Calculations with WC, carried out in SIESTA, give the band gap, mean nearest-neighbour distance and formation energy of the 6 crystals that contain gallium listed below. As for the mean atomic mass, it follows from the formula rather than from the calculations.

```
crystal    structure  mean atomic mass (u)  band gap (eV)  mean nearest-neighbour distance (Å)  formation energy (eV/atom)
ScGaCu2O4      P-3m1                  38.2          1.014                                 1.89                     -1.9563
GaCuSeO          R3m                  57.1          0.000                                 2.13                     -0.6100
Al4GaAsP4        R3m                  37.6          1.288                                 2.39                     -0.5271
Ga2AsP           R3m                  61.3          0.909                                 2.40                     -0.3503
GaSn2N      P6_3/mmc                  80.3          0.000                                 2.62                      0.1793
YGaPt          P-62m                 117.9          0.000                                 2.76                     -1.1083
```

Where the band gap is larger, the mean atomic mass is mostly lower. Ga2AsP and GaCuSeO run against this tendency: the band gap of Ga2AsP is larger (0.909 eV against 0.000 eV), yet its mean atomic mass is higher (61.3 u against 57.1 u).